**Crystals of space group P3m1: mean nearest-neighbour distance, maximum atomic spin moment and density**

Calculated values of mean nearest-neighbour distance, maximum atomic spin moment and density for 12 crystals of space group P3m1 follow. Method: PBE, program: VASP 6.6.1. Mean atomic mass comes from the formula, not from the calculations.

```
crystal      mean atomic mass (u)  mean nearest-neighbour distance (Å)  max. spin moment of an atom (μB)  density (g/cm³)
MnCdS2                         58                                2.458                               4.4             3.99
FeNiO2                         37                                2.118                               3.6             6.31
BaSrMnSnO6                     49                                2.111                               2.8             5.37
MgCo7O8                        35                                1.967                               2.5             4.96
CoNi2Pt3Si3                    94                                2.391                               1.9            10.58
Co5Ag6Ir                       95                                2.624                               1.9            10.64
Co3Rh2Ru                       81                                2.529                               1.8            10.60
CoCuAg                         77                                2.579                               1.7             9.28
Ta3Cr3C4                       75                                2.096                               1.6            11.01
Fe6Si3Ge2Sn                    57                                2.409                               1.3             6.73
AlCoPt                         94                                2.499                               0.8            11.49
Ni3CuAg2                       76                                2.572                               0.7             9.32
```

A higher density tends to go with a smaller maximum atomic spin moment in this set. The trend breaks for Co5Ag6Ir and Fe6Si3Ge2Sn. Although the density of Co5Ag6Ir is higher, at 10.64 g/cm³ against 6.73 g/cm³, its maximum atomic spin moment of 1.9 μB is larger than the 1.3 μB of Fe6Si3Ge2Sn. The same holds for Ta3Cr3C4 and Ni3CuAg2. With 11.01 g/cm³, Ta3Cr3C4 has a higher density than Ni3CuAg2 at 9.32 g/cm³, but its maximum atomic spin moment of 1.6 μB is larger than the value of 0.7 μB found for Ni3CuAg2. 3 entries contain oxygen. Their maximum atomic spin moment averages 3.0 μB, compared with 1.8 μB for the others. The maximum atomic spin moment is largest for MnCdS2 at 4.4 μB and smallest for Ni3CuAg2 at 0.7 μB.